Calculated values of density, net spin moment per atom and volume per atom for a set of crystals of space group P4_2/mmc

We ran r2SCAN calculations in VASP for 7 crystals of space group P4_2/mmc, and the table shows the resulting density, net spin moment per atom and volume per atom.

```
crystal  density (g/cm³)  net moment per atom (μB)  volume per atom (Å³)
MnPtBi              11.4                     1.553                22.274
MnPtSb              10.0                     1.540                20.528
MnPtSn              10.0                     1.483                20.317
MnPtAs               9.9                     1.546                18.240
MnPtGe              10.0                     1.460                17.818
CrO                  4.9                     0.000                11.595
MnAlCo2              7.3                     1.068                11.424
```

Among the crystals in the table, MnPtBi has the highest density at 11.4 g/cm³, and CrO has the lowest at 4.9 g/cm³. On the whole, volume per atom and density rise together here: a larger volume per atom usually comes with a higher density.

The trend does not hold for MnPtAs and MnPtGe. MnPtAs has a larger volume per atom than MnPtGe (18.240 Å³ and 17.818 Å³). Its density of 9.9 g/cm³ is still lower than the 10.0 g/cm³ of MnPtGe. The density of a crystal equals its mean atomic mass divided by its volume per atom, where u/Å³ times 1.6605 yields g/cm³. Along MnPtAs 9.9 g/cm³, MnPtSb 10.0 g/cm³, MnPtBi 11.4 g/cm³, where one element descends its group, the density climbs steadily from one member to the next.